Computed values of lattice parameter a and band gap for crystals of space group P31m that contain nitrogen

Calculations with LDA in GPAW give the lattice parameter a and band gap listed below for 7 crystals of space group P31m that contain nitrogen. The mean atomic mass is given by the formula of each crystal and does not come from the calculations.

| crystal | mean atomic mass (u) | a (Å) | band gap (eV) |
|---|---|---|---|
| Al6AsN5 | 25.6 | 5.603 | 2.9 |
| Al6As5N | 45.9 | 6.610 | 0.8 |
| Al5GaAs2N4 | 34.2 | 5.885 | 0.3 |
| AlGa5N6 | 38.3 | 5.504 | 2.4 |
| Al2InB3N6 | 23.8 | 5.003 | 3.1 |
| AlIn2B3N6 | 31.1 | 5.102 | 2.1 |
| Al5GaP2N4 | 26.9 | 5.801 | 1.0 |

The largest lattice parameter a in the table belongs to Al6As5N, at 6.610 Å, and the smallest to Al2InB3N6, at 5.003 Å. The table shows a tendency for the band gap to be smaller in crystals whose lattice parameter a is larger. One exception concerns Al6AsN5 and AlIn2B3N6. The lattice parameter a is larger for Al6AsN5 (5.603 Å) than for AlIn2B3N6 (5.102 Å), while the band gap of Al6AsN5, at 2.9 eV, is larger than that of AlIn2B3N6, at 2.1 eV. The mean lattice parameter a is 6.033 Å for the 3 crystals that contain arsenic and 5.353 Å for the others.